For 13 crystals that contain aluminium, the density and shear modulus below were calculated with PET-OMat-S in UPET 0.3.1.

```
crystal      structure  density (g/cm³)  shear modulus (GPa)
Ti2AlSb           Pmmm              5.7                 37.2
Mn2AlCo4Ge      P4/nmm              7.9                102.3
Al2Co             Fddd              4.5                 44.0
AlIn4As3P2         R3m              4.7                 29.2
Ti3AlRu2        P4/mmm              6.8                 69.8
Ba2LaAl3O9       P-3m1              5.9                 72.5
Hf2NbAlO8         Cmm2              7.1                102.4
AlGa3SbAs3        Pmm2              4.8                 36.1
Al4SbAs2P         Amm2              3.5                 35.4
Y2AlCo2As         P4mm              5.9                 39.6
Al2In3Sb4As        R3m              4.9                 21.4
Zr6AlSn           Pm-3              6.6                 40.3
TiAlW4            Cmmm             14.0                 81.3
```

The shear modulus ranges from 21.4 GPa for Al2In3Sb4As to 102.4 GPa for Hf2NbAlO8. Crystals with a higher density mostly have a higher shear modulus. One exception: Ti2AlSb has a higher density than Al2Co (5.7 g/cm³ against 4.5 g/cm³), while its shear modulus is lower (37.2 GPa against 44.0 GPa). The 5 crystals that contain arsenic have a mean shear modulus of 32.3 GPa, the others one of 68.7 GPa.